## Results for crystals that contain boron: volume per atom and density

Each row of the table is one of 10 crystals that contain boron. The columns hold volume per atom and density, and these were computed in VASP with PBE.

```json
[
  {"crystal": "MgB2", "structure": "P4_2/nmc", "volume per atom (Å³)": 12.1, "density (g/cm³)": 2.10},
  {"crystal": "B3C2", "structure": "I4/mmm", "volume per atom (Å³)": 8.8, "density (g/cm³)": 2.14},
  {"crystal": "CaB3F4", "structure": "Im-3m", "volume per atom (Å³)": 12.1, "density (g/cm³)": 2.56},
  {"crystal": "GaB", "structure": "I4/mmm", "volume per atom (Å³)": 12.1, "density (g/cm³)": 5.54},
  {"crystal": "MnIrB3", "structure": "cubic perovskite", "volume per atom (Å³)": 13.5, "density (g/cm³)": 6.86},
  {"crystal": "Zr7B", "structure": "P-6m2", "volume per atom (Å³)": 21.7, "density (g/cm³)": 6.21},
  {"crystal": "B6N", "structure": "R-3m", "volume per atom (Å³)": 7.5, "density (g/cm³)": 2.51},
  {"crystal": "BeB", "structure": "P6/mmm", "volume per atom (Å³)": 8.4, "density (g/cm³)": 1.95},
  {"crystal": "Ga3BSb2", "structure": "P-4m2", "volume per atom (Å³)": 23.2, "density (g/cm³)": 5.53},
  {"crystal": "AlBBi2", "structure": "P-4m2", "volume per atom (Å³)": 27.1, "density (g/cm³)": 6.99}
]
```

Sorting the rows by volume per atom reveals a pattern. Crystals whose volume per atom is larger tend to have a density that is higher, though not in every case. Not every pair fits. Compare MgB2 (volume per atom 12.1 Å³, density 2.10 g/cm³) with B6N (volume per atom 7.5 Å³, density 2.51 g/cm³). The volume per atom is larger for MgB2, and yet the density is lower. We can compute density directly. Take the mean atomic mass in u, divide it by the volume per atom in Å³, and multiply by 1.6605. The result is in g/cm³. For the volume per atom, the two ends of the range are AlBBi2 and B6N. AlBBi2 sits at the top with 27.1 Å³, and B6N sits at the bottom with 7.5 Å³.

With PBE, volumes tend to come out a little too large, and so densities come out a little too low.